# Computed density of states near the Fermi level and maximum atomic spin moment of selected films that contain iron

The density of states near the Fermi level and maximum atomic spin moment in this table were calculated for 12 films that contain iron with PBEsol. The calculations were run in VASP.

| crystal | crystal structure | film | DOS within 0.2 eV of the Fermi level (states/eV per atom) | max. spin moment of an atom (μB) |
|---|---|---|---|---|
| TaFeO4(001) | P2_1/c | 7.6 Å | 0.2 | 3.796 |
| Mg2ZnFeO4(110) | – | 8 Å, Fe at the surface | 0.4 | 3.454 |
| FeGe2(101) | I4/mcm | 9.4 Å | 0.6 | 1.567 |
| SrFe2As2(101) | I4/mmm | 11.1 Å | 0.7 | 1.935 |
| AlFeCo2(110) | Heusler | 8.0 Å | 0.7 | 2.718 |
| Fe2Pd3Te5(11-20) | – | 10 Å, Fe at the surface | 0.8 | 1.847 |
| AlFe(110) | – | 8 Å, Al at the surface | 1.0 | 1.961 |
| FeNi2(001) | P2/m | 6.0 Å | 1.0 | 2.822 |
| Fe5CoNi4(110) | P2/m | 4.3 Å | 1.1 | 2.884 |
| Fe2Co4Ni(100) | C2/m | 9.9 Å | 1.1 | 2.632 |
| Fe2Ag3(001) | – | 10 Å, Fe at the surface | 1.1 | 3.013 |
| Fe2Ni3Pt(110) | P4/mmm | 5.4 Å | 1.3 | 2.967 |

In this table, the maximum atomic spin moment and the density of states near the Fermi level show no clear relation to each other. At 3.796 μB, the maximum atomic spin moment of TaFeO4(001) is the largest listed here. The smallest value, 1.567 μB, is that of FeGe2(101).